Lattice parameter b and density of states near the Fermi level calculated for crystals of space group P2/m that contain nitrogen

The table summarizes the lattice parameter b and density of states near the Fermi level computed for 9 crystals of space group P2/m that contain nitrogen, using the PBEsol method as implemented in VASP 6.6.1.

```
crystal     b (Å)  DOS within 0.2 eV of the Fermi level (states/eV per atom)
HfTiV2N4   3.0048                                                       0.51
ZrTi2CrN4  3.0432                                                       0.48
Ta2W2CN    3.0554                                                       0.44
ZrTi2NbN4  3.0606                                                       0.41
ZrW2MoN4   2.8832                                                       0.41
HfNb2MoN4  2.9252                                                       0.27
TiCr2MoN4  2.9634                                                       0.52
ZrTiCr2N4  3.0648                                                       0.26
ZrWMo2N4   2.8954                                                       0.44
```

A clear connection between density of states near the Fermi level and lattice parameter b cannot be established from these data. With 0.52 states/eV per atom, the density of states near the Fermi level of TiCr2MoN4 is the highest in the set. The lowest density of states near the Fermi level, 0.26 states/eV per atom, is calculated for ZrTiCr2N4.